The table lists density and volume per atom for 12 crystals of space group Pnnm, calculated with PBE in the unnamed code. The mean atomic mass in the table comes from the formula of each crystal rather than from the calculations.

```json
[
  {"crystal": "Be2Cd", "mean atomic mass (u)": 43.5, "density (g/cm³)": 5.3, "volume per atom (Å³)": 13.6},
  {"crystal": "Si", "mean atomic mass (u)": 28.1, "density (g/cm³)": 2.0, "volume per atom (Å³)": 23.2},
  {"crystal": "V2O", "mean atomic mass (u)": 39.3, "density (g/cm³)": 6.2, "volume per atom (Å³)": 10.6},
  {"crystal": "Ge", "mean atomic mass (u)": 72.6, "density (g/cm³)": 4.3, "volume per atom (Å³)": 28.0},
  {"crystal": "Ga2S", "mean atomic mass (u)": 57.2, "density (g/cm³)": 4.2, "volume per atom (Å³)": 22.5},
  {"crystal": "SbO4", "mean atomic mass (u)": 37.2, "density (g/cm³)": 3.9, "volume per atom (Å³)": 16.0},
  {"crystal": "PtSe2", "mean atomic mass (u)": 117.7, "density (g/cm³)": 9.1, "volume per atom (Å³)": 21.4},
  {"crystal": "GaP2", "mean atomic mass (u)": 43.9, "density (g/cm³)": 4.0, "volume per atom (Å³)": 18.4},
  {"crystal": "B2P", "mean atomic mass (u)": 17.5, "density (g/cm³)": 2.9, "volume per atom (Å³)": 10.1},
  {"crystal": "Si2C", "mean atomic mass (u)": 22.7, "density (g/cm³)": 3.2, "volume per atom (Å³)": 11.7},
  {"crystal": "Cs2Ru", "mean atomic mass (u)": 122.3, "density (g/cm³)": 5.0, "volume per atom (Å³)": 40.8},
  {"crystal": "Ta2N", "mean atomic mass (u)": 125.3, "density (g/cm³)": 15.5, "volume per atom (Å³)": 13.4}
]
```

Among these crystals, Ta2N has the highest density, 15.5 g/cm³, and Si has the lowest, 2.0 g/cm³. As a rule, though not without exceptions, the density is higher for crystals whose mean atomic mass is higher.

The comparison of Ge with V2O runs against the tendency: the mean atomic mass of Ge is higher (72.6 u against 39.3 u), whereas its density is lower (4.3 g/cm³ against 6.2 g/cm³). Each atom in Ge occupies more volume than in V2O, 28.0 Å³ against 10.6 Å³. Since density is the mean atomic mass divided by this volume, the larger volume makes Ge the less dense of the two despite its heavier atoms.

Measured volumes are usually slightly smaller than those calculated with PBE, so the calculated densities tend to be slightly too low.